We consider 6 crystals of space group Cmc2_1 that contain nitrogen. Their mean nearest-neighbour distance, density and band gap were calculated at the r2SCAN+rVV10 level with the unnamed code and are listed in the table. The mean atomic mass in the table is not a result of the calculations but follows directly from the formula.

\begin{tabular}{lrrrr}
\hline
crystal & mean atomic mass (u) & mean nearest-neighbour distance (Å) & density (g/cm³) & band gap (eV) \\
\hline
Si2N2O & 20 & 1.6623 & 2.8 & 5.58 \\
NaGe2N3 & 35 & 1.9085 & 4.8 & 3.10 \\
Hf2GeN2O3 & 63 & 1.9715 & 8.0 & 2.48 \\
Ga3AsN2 & 52 & 2.0450 & 6.1 & 1.81 \\
AlIn2N3 & 50 & 2.0170 & 6.1 & 0.94 \\
GaIn2N3 & 57 & 2.0465 & 6.8 & 0.49 \\
\hline
\end{tabular}

In general, the band gap is smaller where the mean nearest-neighbour distance is larger, with some exceptions. Compared with AlIn2N3, Ga3AsN2 has a larger mean nearest-neighbour distance (2.0450 Å versus 2.0170 Å) but a band gap that is larger (1.81 eV versus 0.94 eV), contrary to the general tendency. The mean nearest-neighbour distance ranges from 1.6623 Å for Si2N2O to 2.0465 Å for GaIn2N3.